Calculated minimum direct gaps of crystals of four elements

The following table gives calculated values of minimum direct gaps for 14 crystals of four elements. The calculations were carried out in VASP at the rSCAN level. As a preliminary step, the crystal structures had been relaxed with PBE, and these structures were then used unchanged. The mean atomic mass listed for each crystal follows from its formula alone and does not come from the calculations.

```
crystal             mean atomic mass (u)  minimum direct gap (eV)
Cd4HgTe3S2 (Cm)                      110                      0.5
YGaInN3 (I4mm)                        53                      0.6
GeSnTeS (Cm)                          88                      0.6
Al3GaIn2N6 (P3m1)                     39                      1.2
MgGeSeS (R3m)                         52                      1.4
Mg2Zn3CdO6 (P3m1)                     38                      1.7
BaSrTi2O6 (Fm-3m)                     42                      2.1
Ba2TiSnO6 (P4/mmm)                    54                      2.4
MgGa4CdO8 (F-43m)                     39                      2.7
Sr2TiSnO6 (P4/mmm)                    44                      2.7
Mg2TiSnO6 (P4/mmm)                    31                      2.8
Ca2TiSnO6 (P4/mmm)                    34                      2.8
BaSrZr2O6 (P4/mmm)                    50                      4.0
CaLi2Si2O6 (R-3)                      19                      4.1
```

As a rule, though not without exceptions, the crystals with a higher mean atomic mass are those with a smaller minimum direct gap. One pair that departs from this trend is BaSrZr2O6 and Mg2Zn3CdO6. Although the mean atomic mass of BaSrZr2O6 is higher (50 u compared with 38 u), its minimum direct gap of 4.0 eV is larger than the 1.7 eV found for Mg2Zn3CdO6. The comparison of YGaInN3 with Ba2TiSnO6 shows that a similar mean atomic mass (53 u and 54 u) can go along with a distinctly different minimum direct gap (0.6 eV and 2.4 eV). The 9 crystals that contain oxygen have a mean minimum direct gap of 2.8 eV, while the remaining crystals average 0.9 eV.